# Point defects in crystals that contain tantalum and their calculated distance to the site's neighbours, change in volume per atom and density of states near the Fermi level

The following table summarises the distance to the site's neighbours, change in volume per atom and density of states near the Fermi level obtained so far for 9 point defects in crystals that contain tantalum. Every value comes from a calculation with PBEsol, run in VASP.

| crystal | crystal structure | defect | mean distance to neighbours (Å) | change in volume (%) | DOS within 0.4 eV of the Fermi level (states/eV per atom) |
|---|---|---|---|---|---|
| ScTaH2 | Pmmm | 25% Bi, −0.75% biaxial strain in the (001) plane | 2.451 | 4.5 | 0.462 |
| Ta3Nb5N8 | Pm | 20% Pb | 2.434 | 5.9 | 0.265 |
| TiTa5C6 | Cmmm | 8.33% Ge | 2.425 | 5.1 | 0.313 |
| TaWMoN3 | P3m1 | Cl-doped, cell of 24 atoms | 2.412 | 5.0 | 0.345 |
| HfTa2C3 | P-3m1 | N-doped, cell of 24 atoms | 2.274 | -0.4 | 0.285 |
| ZrTa4C5 | R-3m | 5% B | 2.254 | 0.4 | 0.292 |
| Zr2TaC2N | I4/mmm | W-doped, cell of 30 atoms | 2.219 | -1.6 | 0.295 |
| TaVC2 | P4/mmm | N-doped, cell of 32 atoms | 2.207 | -0.2 | 0.493 |
| TaSiC2 | P6_3mc | 12.5% Sb | 2.130 | 0.9 | 0.358 |

As the change in volume per atom becomes larger, the distance to the site's neighbours generally becomes larger as well, though a few crystals may depart from this pattern. Against this trend, TaSiC2 with 12.5% Sb combines a larger change in volume per atom than N-doped HfTa2C3 (0.9 % versus -0.4 %) with a distance to the site's neighbours that is smaller (2.130 Å versus 2.274 Å). The mean change in volume per atom of the 6 crystals that contain carbon is 0.7 %. The crystals that remain have a mean change in volume per atom of 5.1 %. The change in volume per atom ranges from -1.6 % for W-doped Zr2TaC2N up to 5.9 % for Ta3Nb5N8 with 20% Pb.